### Fermi velocity and density of states near the Fermi level of elemental crystals: calculated values

Using GPAW 26.7.0 at the rSCAN level, the Fermi velocity and density of states near the Fermi level were worked out for 7 elemental crystals, as the table shows. The structures used here had first been relaxed with PBE.

| crystal | structure | mean Fermi velocity (×10⁵ m/s) | DOS within 0.2 eV of the Fermi level (states/eV per atom) |
|---|---|---|---|
| Pd | fcc | 2.83 | 2.112 |
| Ti | fcc | 3.49 | 1.580 |
| Ta | bcc | 6.06 | 1.282 |
| Cu | I4/mmm | 11.28 | 0.301 |
| Cu | fcc | 11.44 | 0.290 |
| Ag | fcc | 14.51 | 0.264 |
| Al | hcp | 15.22 | 0.403 |

The density of states near the Fermi level and the Fermi velocity tended to move in opposite directions in this table. One exception was Al compared with Cu (fcc). Its density of states near the Fermi level was higher, at 0.403 states/eV per atom versus 0.290 states/eV per atom, but its Fermi velocity, at 15.22 ×10⁵ m/s, was higher than the 11.44 ×10⁵ m/s of Cu (fcc). Among these crystals, Al had the highest Fermi velocity, at 15.22 ×10⁵ m/s, and Pd the lowest, at 2.83 ×10⁵ m/s.